The table gives calculated values of the density and volume per atom for 13 crystals of three elements. The calculations were done in VASP with PBEsol. The mean atomic mass in the table is not a result of the calculations. It follows directly from the formula of each crystal.

```
crystal                density (g/cm³)  mean atomic mass (u)  volume per atom (Å³)
TlIr2Pb2 (P-3m1)                 15.58                 200.6                  21.4
FeCoPt2 (P4mm)                   15.99                 126.2                  13.1
BaSrGe (half-Heusler)             4.23                  99.2                  38.9
InAg7Se4 (C2/m)                   7.24                  98.8                  22.7
LaIn3Si2 (P6/mmm)                 6.36                  89.9                  23.5
CoCuAg2 (Pmm2)                   10.07                  84.6                  13.9
Zn5Ni4Pt (C2/m)                  10.41                  75.7                  12.1
Mg3PbSe4 (Pm-3m)                  5.41                  74.5                  22.9
Ga2SbF (R-3m)                     6.51                  70.1                  17.9
HfVB2 (Pmc2_1)                    9.61                  62.8                  10.8
Sc2Hf2O7 (Fd-3m)                  7.17                  50.8                  11.8
K4HBr3 (P4/mmm)                   2.49                  49.6                  33.1
LiMg14Zr (Amm2)                   2.06                  27.4                  22.1
```

The volume per atom ranges from 10.8 Å³ for HfVB2 up to 38.9 Å³ for BaSrGe. The density and the volume per atom tend to move in opposite directions, so a higher density usually comes with a smaller volume per atom. An exception is TlIr2Pb2: its density is higher than that of Sc2Hf2O7 (15.58 g/cm³ against 7.17 g/cm³), yet its volume per atom is larger (21.4 Å³ against 11.8 Å³). The larger volume per atom of TlIr2Pb2 would on its own lower the density, but its atoms are heavier on average, at 200.6 u against 50.8 u for Sc2Hf2O7. As density is the mean atomic mass divided by the volume per atom, this is why TlIr2Pb2 ends up the denser of the two.